# Summary of minimum direct gap, volume per atom, density and maximum zone-centre phonon frequency without LO shift for crystals that contain carbon

Calculations with r2SCAN+D3(BJ) in the unnamed plane-wave code gave the minimum direct gap, volume per atom, density and maximum zone-centre phonon frequency without LO shift listed here for 9 crystals that contain carbon.

```
crystal,structure,minimum direct gap (eV),volume per atom (Å³),density (g/cm³),"max. phonon at Γ, no LO shift (cm⁻¹)"
H4CN2O,P2_12_12,6.08,8.1,1.5,3613.0
H10C15O2,P-1,1.89,9.2,1.5,3230.7
H25C23NO4,P-1,2.00,9.2,1.3,3294.1
H15C14SO,P-1,0.91,9.2,1.3,3192.9
C11F7,C2/m,2.40,12.1,2.0,2294.5
AgCNO,Cmcm,2.58,14.7,4.2,2182.1
GeSiC2,P-6m2,1.93,15.0,3.4,940.5
C5Br4,P2_1/c,2.08,21.4,3.3,1529.2
Te2C,Pbcn,1.05,34.9,4.2,1131.9
```

H4CN2O had the highest maximum zone-centre phonon frequency without LO shift, 3613.0 cm⁻¹, and GeSiC2 the lowest, 940.5 cm⁻¹. Crystals with a larger volume per atom mostly had a lower maximum zone-centre phonon frequency without LO shift. A counterexample was C5Br4 compared with GeSiC2. Its volume per atom of 21.4 Å³ exceeded the 15.0 Å³ of GeSiC2, but its maximum zone-centre phonon frequency without LO shift of 1529.2 cm⁻¹ was higher than the 940.5 cm⁻¹ of GeSiC2. For the crystals that contain hydrogen, 4 in all, the mean maximum zone-centre phonon frequency without LO shift came to 3332.7 cm⁻¹. The others averaged 1615.6 cm⁻¹.